On the mean nearest-neighbour distance, bulk modulus, density and Debye temperature of crystals of four elements

For 11 crystals of four elements, the mean nearest-neighbour distance, bulk modulus, density and Debye temperature were calculated with MACE-MPA-0, using MACE. The results are collected in the following table.

| crystal | structure | mean nearest-neighbour distance (Å) | bulk modulus (GPa) | density (g/cm³) | elastic Debye temperature (K) |
|---|---|---|---|---|---|
| SiGeS3O | P1 | 1.928 | 25 | 2.6 | 292.2 |
| TaNb5Co4Cu2 | I4/mmm | 2.676 | 163 | 9.6 | 299.6 |
| Al3CuP2Te2 | P-4m2 | 2.466 | 67 | 4.0 | 306.2 |
| Sr2HfTaO6 | C2/m | 2.156 | 157 | 7.7 | 350.8 |
| Ti3TaSi2Ge2 | Pmmm | 2.606 | 140 | 6.9 | 356.2 |
| BaTa2PbO6 | P4/mmm | 2.219 | 171 | 9.5 | 366.5 |
| RbNiP3O9 | R3 | 1.664 | 38 | 2.9 | 420.1 |
| Fe2Co3Ni6Ru | Cm | 2.500 | 187 | 9.0 | 461.1 |
| VMnAsP | P3m1 | 2.361 | 123 | 6.4 | 506.1 |
| MgSc2HfO6 | R3 | 2.061 | 154 | 5.4 | 552.0 |
| Zn4Si3GeO12 | R3 | 1.851 | 211 | 5.6 | 722.4 |

In most cases, a crystal with a higher density than another also had a higher bulk modulus. An exception was found in TaNb5Co4Cu2 and Zn4Si3GeO12. Although the density was higher for TaNb5Co4Cu2 (9.6 g/cm³) than for Zn4Si3GeO12 (5.6 g/cm³), the bulk modulus of TaNb5Co4Cu2 was lower: 163 GPa against 211 GPa. The tendency was likewise broken by VMnAsP when set beside MgSc2HfO6. Its density was higher, 6.4 g/cm³ as opposed to 5.4 g/cm³ for MgSc2HfO6, while its bulk modulus was lower, 123 GPa as opposed to 154 GPa. The bulk modulus ranged from 25 GPa for SiGeS3O to 211 GPa for Zn4Si3GeO12.